Here are 13 crystals that contain tin. The columns show mean nearest-neighbour distance and density of states near the Fermi level. These are calculated values. The method is PBEsol, and the program is VASP 6.6.1. The mean atomic mass comes straight from the chemical formula. It is not part of the calculations.

| crystal | structure | mean nearest-neighbour distance (Å) | DOS within 0.2 eV of the Fermi level (states/eV per atom) | mean atomic mass (u) |
|---|---|---|---|---|
| SnBi | I-4m2 | 3.1532 | 0.512 | 163.84 |
| PtSn2 | Pnnm | 2.6738 | 0.467 | 144.17 |
| CaTl2Sn | P4/mmm | 3.3262 | 0.518 | 141.89 |
| HgSn2Te2Se | P3m1 | 3.0057 | 0.426 | 128.70 |
| MnOsSn | P6_3/mmc | 2.6428 | 0.870 | 121.29 |
| AgSnSb3 | Cm | 3.0093 | 0.488 | 118.37 |
| Li2CdSnPb2 | R3m | 2.8887 | 0.334 | 109.90 |
| SrSn2PbSe6 | P4/mmm | 2.8203 | 0.423 | 100.61 |
| Ti3Sn2Sb2 | C2/m | 2.7795 | 0.855 | 89.22 |
| NiSn | R-3m | 2.6381 | 0.729 | 88.70 |
| ZrVSnC | P3m1 | 2.1683 | 1.149 | 68.22 |
| Sr2IrSnO6 | P4/mmm | 2.1540 | 0.397 | 58.22 |
| Cu2GeSnP4 | I-4 | 2.2880 | 0.481 | 55.29 |

Among these crystals, CaTl2Sn has the largest mean nearest-neighbour distance. Sr2IrSnO6 has the smallest one. Compare the mean nearest-neighbour distance with the mean atomic mass. Crystals with a larger mean nearest-neighbour distance mostly have a higher mean atomic mass too. This is a tendency, not a rule. AgSnSb3 and PtSn2 break this trend. AgSnSb3 has the larger mean nearest-neighbour distance of the two, 3.0093 Å against 2.6738 Å. Yet its mean atomic mass is lower: 118.37 u against 144.17 u. The mean nearest-neighbour distance of PtSn2 is 2.6738 Å. The mean nearest-neighbour distance of NiSn is 2.6381 Å, nearly the same. The mean atomic mass is 144.17 u for PtSn2 and 88.70 u for NiSn.